Here are 10 crystals of space group Pm that contain sulfur with their band gap and mean nearest-neighbour distance. The values come from rVV10 calculations run in the unnamed code. Mean atomic mass is listed for reference. It follows from the formula.

\begin{tabular}{lrrr}
\hline
crystal & band gap (eV) & mean nearest-neighbour distance (Å) & mean atomic mass (u) \\
\hline
Ga2Bi2Te3S3 & 0.00 & 2.712 & 104 \\
Na2C2SN2O & 3.49 & 1.547 & 18 \\
Sn4Se3S & 0.67 & 2.774 & 93 \\
NbSO & 0.00 & 2.206 & 47 \\
MoSnSeS3 & 0.00 & 2.493 & 65 \\
Pt2Sn2Se5S3 & 0.41 & 2.551 & 93 \\
VMo3Te2S6 & 0.00 & 2.474 & 66 \\
Ge2SnPbS4 & 1.09 & 2.530 & 75 \\
Ge2Sn2Se3S & 0.76 & 2.644 & 81 \\
NbMoSe2S2 & 0.00 & 2.497 & 68 \\
\hline
\end{tabular}

On the whole, mean nearest-neighbour distance goes up with mean atomic mass: where the mean atomic mass is higher, the mean nearest-neighbour distance tends to be larger too. This does not hold for Ga2Bi2Te3S3 and Sn4Se3S, though: the mean atomic mass of Ga2Bi2Te3S3 is higher (104 u compared with 93 u), yet its mean nearest-neighbour distance is smaller than that of Sn4Se3S (2.712 Å compared with 2.774 Å).

Whether all of these crystals can be made is not something these calculations show. A few exist only on paper.